Listed here are the mean nearest-neighbour distance and minimum direct gap of 12 films that contain oxygen, each value calculated with PBEsol in VASP.

| crystal | crystal structure | film | mean nearest-neighbour distance (Å) | minimum direct gap (eV) |
|---|---|---|---|---|
| HfSnO4(010) | P2_1/m | 3.4 Å | 1.9801 | 2.853 |
| AlGaCu2O4(10-10) | P-3m1 | 7.6 Å | 1.8595 | 1.566 |
| Se2C5O8(0001) | – | 8 Å, Se at the surface | 1.4300 | 1.815 |
| LiNbO3(0001) | R-3 | 4.7 Å | 1.8987 | 4.070 |
| Ca2PbO4(010) | Pbam | 9.7 Å | 2.2015 | 1.869 |
| LiBiO3(11-20) | R-3c | 10.8 Å | 1.9581 | 0.195 |
| BaSrTiSnO6(100) | I-4 | 11.3 Å | 2.0596 | 2.600 |
| LuTaO4(010) | P2/c | 5.4 Å | 1.9366 | 4.600 |
| TiGeO4(100) | I-4m2 | 7.4 Å | 1.8273 | 3.156 |
| MgHgO2(11-20) | P3m1 | 10.1 Å | 1.9916 | 0.651 |
| GaInO3(10-10) | P6_3/mmc | 11.5 Å | 1.9715 | 1.152 |
| MgZn5O6(100) | C2 | 4.8 Å | 1.8853 | 1.851 |

There is no clear tendency linking the minimum direct gap with the mean nearest-neighbour distance among these crystals. The mean nearest-neighbour distance of Se2C5O8(0001) is 1.4300 Å and that of MgZn5O6(100) is 1.8853 Å, although the minimum direct gap of the two hardly differs (1.815 eV and 1.851 eV). The minimum direct gap ranges from 0.195 eV for LiBiO3(11-20) to 4.600 eV for LuTaO4(010).